Computed values for films that contain tin: minimum direct gap and surface energy relative to the bulk and H2

With PBEsol in the unnamed plane-wave code, the minimum direct gap and surface energy relative to the bulk and H2 were calculated for 11 films that contain tin. The results are listed in the table.

| crystal | crystal structure | film | minimum direct gap (eV) | surface energy against bulk and H2 (J/m²) |
|---|---|---|---|---|
| GeSn(10-10) | P-3m1 | 3.7 Å, H-capped | 0.384 | 0.28 |
| Si2Sn(100) | Imma | 6.1 Å, H-capped | 0.888 | 0.18 |
| SiGe2Sn(100) | Pmn2_1 | 8.2 Å, H-capped | 1.061 | 0.29 |
| Si2Ge3Sn(11-20) | P3m1 | 8.1 Å, H-capped | 1.102 | 0.21 |
| Ge3Sn(11-20) | P3m1 | 8.3 Å, H-capped | 1.209 | 0.32 |
| SiGeSn2(11-20) | R3m | 6.4 Å, H-capped | 1.227 | 0.18 |
| SiGe3Sn2(11-20) | P3m1 | 6.3 Å, H-capped | 1.361 | 0.29 |
| Si3Sn(11-20) | P3m1 | 10.0 Å, H-capped | 1.518 | 0.12 |
| SiSn(010) | Cm | 4.2 Å, H-capped | 1.755 | 0.26 |
| Ge2SnC3(010) | Imm2 | 10.0 Å, H-capped | 1.843 | -0.28 |
| Ge2Sn(11-20) | P3m1 | 4.2 Å, H-capped | 1.915 | 0.34 |

Of all entries, the surface energy relative to the bulk and H2 of Ge2Sn(11-20) is highest (0.34 J/m²). That of Ge2SnC3(010) is lowest (-0.28 J/m²). For these crystals, the minimum direct gap cannot be told from the surface energy relative to the bulk and H2. No clear relation is found.